Defect formation energy, maximum shift of a host atom and density of states near the Fermi level of point defects in crystals that contain silicon, calculated values

Using PBEsol in VASP, we calculated the defect formation energy, maximum shift of a host atom and density of states near the Fermi level of 15 point defects in crystals that contain silicon, which the table below summarizes.

```
crystal,crystal structure,defect,defect formation energy (eV),max. shift of a host atom (Å),DOS within 0.4 eV of the Fermi level (states/eV per atom)
PdPtIr2Si4,Pm,"Pt-on-Pd antisite, cell of 32 atoms",-0.315,0.03,0.168
ZrWSi,P-62m,"Zr-on-W antisite, cell of 27 atoms",-0.194,0.11,0.765
Si2GeC,P3m1,"Ge-on-Si antisite (site 1 of 6), cell of 36 atoms",0.252,0.07,0.226
NaAlSi,P4/nmm,"Si-on-Al antisite, cell of 24 atoms",0.522,0.07,0.170
TiTa3Si8,C222,"H interstitial, cell of 25 atoms",0.859,0.17,0.315
HfTiSi4,Amm2,"Ti-on-Si antisite (site 4 of 4), cell of 30 atoms",1.310,0.10,0.380
CoNiPdSi6,P3m1,"Pd-on-Co antisite, cell of 36 atoms",1.352,0.17,0.241
TiNbW2Si4,Pmm2,"W vacancy (next to 6 Si, 4 Ti and 2 W), cell of 31 atoms",1.636,0.11,0.521
HfTiNb2Si4,R3m,"Nb vacancy (site 1 of 2), cell of 31 atoms",1.892,0.27,0.531
TiPt3Si4,Pm,"Si vacancy (site 3 of 4), cell of 31 atoms",2.143,0.35,0.538
Ti3NbSi4,Pmmm,"Si vacancy (site 1 of 2), +1% biaxial strain in the (001) plane, cell of 31 atoms",2.233,0.10,0.675
WMoSiC,P3m1,"W vacancy, cell of 35 atoms",3.220,0.17,0.542
CoNi3Si8,Pmmm,"C interstitial, cell of 25 atoms",3.875,0.55,0.233
CoNi2Si6,I4/mmm,"Si-on-Co antisite, cell of 36 atoms",4.049,0.12,0.275
PtSi,Pnma,"Si-on-Pt antisite, cell of 32 atoms",4.495,0.20,0.285
```

Values of the defect formation energy lie between -0.315 eV, for the Pt-on-Pd antisite in PdPtIr2Si4, and 4.495 eV, for the Si-on-Pt antisite in PtSi. The defect formation energy mostly increases together with the maximum shift of a host atom. Compared with the Si vacancy in Ti3NbSi4, the H interstitial in TiTa3Si8 has a larger maximum shift of a host atom (0.17 Å against 0.10 Å) but a lower defect formation energy (0.859 eV against 2.233 eV), contrary to the trend. A further exception involves the Nb vacancy in HfTiNb2Si4 and the Si-on-Co antisite in CoNi2Si6: the Nb vacancy in HfTiNb2Si4 has the larger maximum shift of a host atom (0.27 Å against 0.12 Å for the Si-on-Co antisite in CoNi2Si6), while its defect formation energy (1.892 eV) is lower than that of the Si-on-Co antisite in CoNi2Si6 (4.049 eV). Crystals that contain cobalt, 3 in number, have a mean defect formation energy of 3.092 eV, whereas the others have one of 1.504 eV. The defects are neutral, and their energies refer to atoms exchanged with the pure elements.